Crystals that contain tellurium, elastic constant C33 and Debye temperature from calculation

The table lists the calculated elastic constant C33 and Debye temperature of 11 crystals that contain tellurium, obtained with Stillinger-Weber in LAMMPS.

```
crystal     structure  C33 (GPa)  elastic Debye temperature (K)
Hg4Te3Se        I-42m      59.52                         144.07
ZnCd2Te2Se      I-4m2      72.96                         211.79
Hg4TeSe3         P3m1      76.87                         154.92
ZnTe              R3m      81.80                         206.46
ZnTe         wurtzite      81.82                         206.47
Cd5TeSe2S2      I-4m2      88.23                         258.94
Cd4TeSe2S        P3m1      97.93                         243.97
Zn6TeSe4S        P3m1     116.17                         296.38
Zn3Hg3TeS5       P3m1     123.72                         250.55
Zn5Te2SeS2        R3m     124.74                         307.86
Zn8TeSe3S4       P3m1     130.21                         317.28
```

Hg4Te3Se has the lowest elastic constant C33 (59.52 GPa), and Zn8TeSe3S4 the highest (130.21 GPa). Crystals with a higher elastic constant C33 generally have a higher Debye temperature. ZnTe (R3m) departs from this: its elastic constant C33 is higher than that of ZnCd2Te2Se (81.80 GPa against 72.96 GPa), yet its Debye temperature is lower (206.46 K against 211.79 K). For the 6 crystals that contain sulfur, the mean elastic constant C33 is 113.50 GPa, against 74.59 GPa for the others.